### Results for crystals that contain zinc: effective electron masses

Calculations with PBE in SIESTA gave the effective electron masses of 14 crystals that contain zinc. These values are collected in the table. The structures used here come from an earlier relaxation with PBEsol. The mean atomic mass is not a calculated result. It follows from the formula.

| crystal | structure | mean atomic mass (u) | electron mass (mₑ) |
|---|---|---|---|
| MgSc4ZnO8 | F-43m | 28 | 0.581 |
| Ta2ZnCdO7 | Imma | 59 | 0.312 |
| ZnBeCd4Te4Se2 | P3m1 | 99 | 0.089 |
| Mg3ZnF8 | Cmmm | 24 | 0.526 |
| Zn3Hg2SeS4 | R3m | 80 | 0.098 |
| InGaZnO4 | R3m | 45 | 0.195 |
| MgZnO2 | P3m1 | 30 | 0.264 |
| Zn4Cd6Te3SeS6 | P1 | 80 | 0.114 |
| ZnSiO3 | Imm2 | 28 | 0.331 |
| Zn3CdHgS5 | R3m | 67 | 0.138 |
| MgZnAl4O8 | F-43m | 23 | 0.365 |
| ZnGa4CdO8 | F-43m | 42 | 0.218 |
| Zn3In2O6 | R3m | 47 | 0.158 |
| Mg2Zn2Te3S | Pm | 74 | 0.146 |

MgSc4ZnO8 has the largest effective electron mass in the table, at 0.581 mₑ. ZnBeCd4Te4Se2 has the smallest, at 0.089 mₑ. Crystals with a larger effective electron mass mostly have a lower mean atomic mass.

MgSc4ZnO8 is an exception. Its effective electron mass is larger than that of MgZnAl4O8, 0.581 mₑ against 0.365 mₑ. Yet its mean atomic mass is higher, 28 u against 23 u. The crystals that contain selenium number 3. They have a mean effective electron mass of 0.100 mₑ. For the rest it is 0.294 mₑ.